# Crystals of space group Pm that contain nitrogen: band gap, mean nearest-neighbour distance and density

For 8 crystals of space group Pm that contain nitrogen, I ran PBEsol calculations in VASP and collected the band gap, mean nearest-neighbour distance and density in the table below. Unlike the other columns, the mean atomic mass comes from the formula, not from the calculations.

<table>
<tr><th>crystal</th><th>band gap (eV)</th><th>mean nearest-neighbour distance (Å)</th><th>density (g/cm³)</th><th>mean atomic mass (u)</th></tr>
<tr><td>HfTiRu2N2</td><td>0.00</td><td>2.0618</td><td>10.424</td><td>76</td></tr>
<tr><td>Ga2In2As3N</td><td>0.00</td><td>2.2921</td><td>5.788</td><td>76</td></tr>
<tr><td>In3P2N</td><td>0.00</td><td>2.3187</td><td>5.388</td><td>70</td></tr>
<tr><td>Zr4HfVN6</td><td>0.00</td><td>2.2077</td><td>8.355</td><td>57</td></tr>
<tr><td>AlIn2AsN4</td><td>0.27</td><td>1.9605</td><td>5.830</td><td>48</td></tr>
<tr><td>V3Ga3N8</td><td>0.62</td><td>1.8209</td><td>4.516</td><td>34</td></tr>
<tr><td>Al3GaInB3N8</td><td>2.30</td><td>1.7147</td><td>4.606</td><td>26</td></tr>
<tr><td>Al7GaN8</td><td>3.78</td><td>1.8940</td><td>3.638</td><td>23</td></tr>
</table>

There is a tendency for the mean atomic mass to be lower where the band gap is larger. The 3 crystals that contain aluminium have a mean band gap of 2.12 eV, against 0.12 eV for the rest.